The elastic constant C33, transverse speed of sound and maximum zone-centre phonon frequency without LO shift given below for 13 crystals of space group I4/mmm come from calculations with PET-OMat-S in UPET.

| crystal | C33 (GPa) | transverse speed of sound (km/s) | max. phonon at Γ, no LO shift (cm⁻¹) |
|---|---|---|---|
| InCuAu2 | 114.9 | 0.96 | 148.6 |
| Ag3AuCl4 | 29.4 | 0.90 | 173.7 |
| NiMo2 | 266.1 | 2.25 | 199.0 |
| MnPt4 | 215.2 | 1.87 | 245.2 |
| Fe2NiPt | 167.2 | 3.19 | 267.6 |
| GdFe2Ge2 | 123.9 | 2.50 | 296.8 |
| TiAl2Co2 | 176.4 | 3.62 | 318.6 |
| Co4NiSi10 | 225.4 | 3.65 | 379.7 |
| WSi2 | 481.4 | 4.06 | 433.7 |
| Zr2TaN3 | 483.4 | 3.36 | 531.2 |
| Zr3CN2 | 466.2 | 4.63 | 541.1 |
| Nb4CrN5 | 485.6 | 3.93 | 568.0 |
| Y2GaN3 | 265.4 | 4.06 | 694.1 |

Of all the crystals listed, Zr3CN2 has the highest transverse speed of sound (4.63 km/s) and Ag3AuCl4 the lowest (0.90 km/s). The transverse speed of sound tends to follow the maximum zone-centre phonon frequency without LO shift, being higher for most crystals whose maximum zone-centre phonon frequency without LO shift is higher. Zr2TaN3 and Co4NiSi10 go against this tendency: with a maximum zone-centre phonon frequency without LO shift of 531.2 cm⁻¹, Zr2TaN3 exceeds Co4NiSi10 (379.7 cm⁻¹) in this respect, yet its transverse speed of sound, 3.36 km/s, is lower than that of Co4NiSi10, 3.65 km/s. For the 4 crystals that contain nitrogen, the mean transverse speed of sound comes to 4.00 km/s, and for the rest it comes to 2.56 km/s.